## Computed band gap, density and formation energy for crystals that contain lead

Calculated values of band gap, density and formation energy are given below for 11 crystals that contain lead. All calculations were performed with AM05 in SIESTA.

\begin{tabular}{lrrr}
\hline
crystal & band gap (eV) & density (g/cm³) & formation energy (eV/atom) \\
\hline
GaIn10Pb (C2) & 0.0 & 7.6 & 0.0197 \\
Sn2Pb6Te5Se3 (Amm2) & 0.0 & 7.7 & -0.4445 \\
Cd2PbS3 (Cmmm) & 0.0 & 5.9 & -0.3343 \\
Cd2AuPtPb2 (F222) & 0.0 & 12.8 & -0.0852 \\
Si14GePb (P-42m) & 0.0 & 3.3 & 0.0905 \\
Cd2CuAuPb2 (F222) & 0.0 & 11.4 & 0.0406 \\
HgPb3S4 (P-43m) & 0.2 & 6.0 & -0.3609 \\
Pb2SeS (Pmm2) & 0.3 & 7.8 & -0.6051 \\
TiPbSeO2 (P4mm) & 1.0 & 6.9 & -1.8372 \\
BaTi2PbO6 (P4/mmm) & 1.8 & 7.2 & -2.8019 \\
CsTl3Pb4Br12 (Pm) & 2.7 & 5.7 & -1.1192 \\
\hline
\end{tabular}

At the top of the range in formation energy stands Si14GePb with 0.0905 eV/atom. At the bottom stands BaTi2PbO6 with -2.8019 eV/atom. Where the formation energy is higher, the band gap is usually smaller. An exception is seen for HgPb3S4 and Sn2Pb6Te5Se3: HgPb3S4 has the higher formation energy of the two (-0.3609 eV/atom against -0.4445 eV/atom), yet its band gap is larger (0.2 eV against 0.0 eV).

With AM05, band gaps are usually obtained smaller than measured.